**Substitution energy and change in volume per atom of point defects in crystals that contain tin**

This entry collects substitution energy and change in volume per atom of 9 point defects in crystals that contain tin. We calculated everything with PET-OMAD-S, using UPET.

```
crystal     crystal structure                      defect  substitution energy (eV)  change in volume (%)
MgCu4Sn                 F-43m  Bi-doped, cell of 24 atoms                       0.6                 1.636
Si2Ge2SnC                P3m1   B-doped, cell of 24 atoms                      -0.7                 0.863
Ba5Ga5Sn                P-6m2  Pb-doped, cell of 44 atoms                       0.2                 0.268
SiSn                     Pmma  Sb-doped, cell of 32 atoms                       0.3                 0.236
Si3GeSn                    Cm  Sb-doped, cell of 30 atoms                       0.4                 0.184
Ge2SnTe2Se               P3m1  Sb-doped, cell of 24 atoms                       0.9                 0.151
NbSnS2               P6_3/mmc  As-doped, cell of 32 atoms                       0.6                -0.952
Sn3PbTe4                Pm-3m   P-doped, cell of 32 atoms                       1.0                -2.160
Si2Ge5Sn                 P3m1   B-doped, cell of 32 atoms                       0.9                -2.885
```

Of all crystals in the table, Bi-doped MgCu4Sn has the largest change in volume per atom (1.636 %) and B-doped Si2Ge5Sn the smallest change in volume per atom (-2.885 %). In most cases the crystal with the larger change in volume per atom has the lower substitution energy. Not every pair follows it. For Bi-doped MgCu4Sn the change in volume per atom is 1.636 % and for Sb-doped SiSn it is 0.236 %, but the substitution energy of Bi-doped MgCu4Sn (0.6 eV) is higher than that of Sb-doped SiSn (0.3 eV).

The defects are neutral, and their energies are for atoms exchanged with the pure elements.